Computed effective hole mass and density of crystals that contain oxygen

Here you will find calculated values of the effective hole mass and density for 14 crystals that contain oxygen. The calculations were done with r2SCAN-L in VASP.

| crystal | structure | hole mass (mₑ) | density (g/cm³) |
|---|---|---|---|
| Ge3Se4O2 | P1 | 1.251 | 4.5 |
| Li3BiO4 | I-42m | 1.256 | 5.2 |
| SbNO | I2_12_12_1 | 2.819 | 4.3 |
| SiGeSn2O8 | I-4m2 | 2.859 | 5.8 |
| Ti2SiGeO8 | I-4m2 | 2.096 | 4.4 |
| AsNO | I2_12_12_1 | 2.235 | 3.9 |
| SnSiO4 | P6_3 | 3.093 | 3.1 |
| Sc2ZnO4 | R3m | 1.112 | 4.2 |
| PNO | I2_12_12_1 | 2.125 | 2.7 |
| BeO | P4_2/mnm | 1.298 | 2.9 |
| Sc2CdO4 | R3m | 1.603 | 4.7 |
| In2Ge2O7 | C2/m | 1.317 | 5.6 |
| MgSc2O4 | R3m | 1.087 | 3.5 |
| CaZnO2 | P-4m2 | 3.466 | 4.4 |

Of all crystals in the table, SiGeSn2O8 has the highest density (5.8 g/cm³) and PNO the lowest (2.7 g/cm³). Knowing the density of a crystal in this set does not tell you much about its effective hole mass. Consider PNO 2.7 g/cm³, AsNO 3.9 g/cm³, SbNO 4.3 g/cm³. Here a single element moves down its group, and the density goes up with every step. Among the crystals, 4 contain germanium. Their mean density is 5.1 g/cm³, compared with 3.9 g/cm³ for the others.